Table of density, effective hole mass and mean nearest-neighbour distance: crystals of four elements

The table below lists the density, effective hole mass and mean nearest-neighbour distance of 12 crystals of four elements. I calculated all values with AM05 in SIESTA 5.4.2.

| crystal | structure | density (g/cm³) | hole mass (mₑ) | mean nearest-neighbour distance (Å) |
|---|---|---|---|---|
| NaCaLaI6 | P312 | 4.3 | 0.780 | 3.14 |
| Tl2BiAsCl8 | Immm | 4.0 | 0.580 | 2.65 |
| MgCdSeS | P3m1 | 4.0 | 0.451 | 2.54 |
| TiTlAsSe5 | P-1 | 5.1 | 0.892 | 2.50 |
| Al3Ga3Sb2As4 | Cm | 4.6 | 0.132 | 2.50 |
| AlGa2SbAs2 | P1 | 4.8 | 0.094 | 2.50 |
| SrLuCuS3 | Cmcm | 5.7 | 0.550 | 2.49 |
| Ba2ZrTiO6 | Fm-3m | 6.2 | 1.147 | 2.17 |
| MgZn4HgO6 | Cm | 6.3 | 0.390 | 1.99 |
| MgZn5Cd2O8 | Pm | 5.7 | 0.450 | 1.99 |
| LaScNb2O8 | I-4 | 5.6 | 1.721 | 1.96 |
| LuScP2O8 | I-4m2 | 5.2 | 2.646 | 1.66 |

The density and the mean nearest-neighbour distance tend to move in opposite directions: where the density is higher, the mean nearest-neighbour distance is mostly smaller. I note an exception in Ba2ZrTiO6 and LuScP2O8: Ba2ZrTiO6 has the higher density (6.2 g/cm³, against 5.2 g/cm³ for LuScP2O8), while its mean nearest-neighbour distance of 2.17 Å is larger than the 1.66 Å of LuScP2O8. The 5 crystals that contain oxygen have a mean density of 5.8 g/cm³. For the others the mean is 4.6 g/cm³.